Calculated mean nearest-neighbour distances of crystals of three elements

MACE calculations with MACE-MPA-0 give the mean nearest-neighbour distances listed here for 12 crystals of three elements. The atomic mass column is taken from the chemical formula alone.

```
crystal	structure	mean nearest-neighbour distance (Å)	mean atomic mass (u)
AlInBi2	P-4m2	2.831	139.94
In3Sb2N	I-4m2	2.549	100.33
Zr2Ta5C7	C2/m	2.235	83.66
Ge2SnSe3	P-3m1	2.869	83.48
Ga3SbAs2	P3m1	2.516	80.13
ZrHfNi6	P-6m2	2.525	77.73
HfTiSi2	P2_1/m	2.515	70.63
MnFeNi	I4mm	2.507	56.49
Zn5CdS6	P3m1	2.372	52.64
Al2InP3	P3m1	2.408	43.62
CoNiSi4	P4/nmm	2.323	38.33
Sc4InN5	C2/m	2.232	36.47
```

- The mean nearest-neighbour distance is largest for Ge2SnSe3, at 2.869 Å, and smallest for Sc4InN5, at 2.232 Å.
- Crystals with a larger mean nearest-neighbour distance mostly have a higher mean atomic mass as well.
- HfTiSi2 does not fit this trend. Its mean nearest-neighbour distance is larger than that of Zr2Ta5C7 (2.515 Å against 2.235 Å), yet its mean atomic mass is lower (70.63 u against 83.66 u).